### Calculated mean nearest-neighbour distance, minimum direct gap and formation energy of crystals of space group I-4m2

The mean nearest-neighbour distance, minimum direct gap and formation energy of 10 crystals of space group I-4m2 were calculated with MS2 in VASP, and the results are collected in the following table. Of the quantities in the table, the mean atomic mass alone is fixed by the formula and is not a calculated result.

```
crystal	mean atomic mass (u)	mean nearest-neighbour distance (Å)	minimum direct gap (eV)	formation energy (eV/atom)
Si3Ge5Sn2	68	2.47	0.42	0.091
SiGe4	64	2.43	0.66	0.022
AlIn2As3	80	2.55	0.73	-0.337
Y2GaInN4	52	2.18	1.90	-0.834
Y2AlInN4	47	2.16	1.97	-1.047
GeSnO4	43	1.93	2.18	-1.751
HfSi2GeO8	36	1.69	1.93	-2.636
HfGeO4	53	1.94	3.61	-2.656
HfSi2SnO8	40	1.71	3.46	-2.828
HfTiSi2O8	34	1.69	3.10	-3.149
```

- Among these crystals, Si3Ge5Sn2 has the highest formation energy (0.091 eV/atom) and HfTiSi2O8 the lowest formation energy (-3.149 eV/atom).
- A higher formation energy is, for most entries, accompanied by a smaller minimum direct gap.
- One exception concerns HfGeO4 and HfTiSi2O8. The formation energy is higher for HfGeO4 (-2.656 eV/atom) than for HfTiSi2O8 (-3.149 eV/atom), whereas the minimum direct gap is larger for HfGeO4 (3.61 eV) than for HfTiSi2O8 (3.10 eV).
- Among the entries, 5 crystals contain oxygen. Their mean formation energy is -2.604 eV/atom, against -0.421 eV/atom for the rest of the table.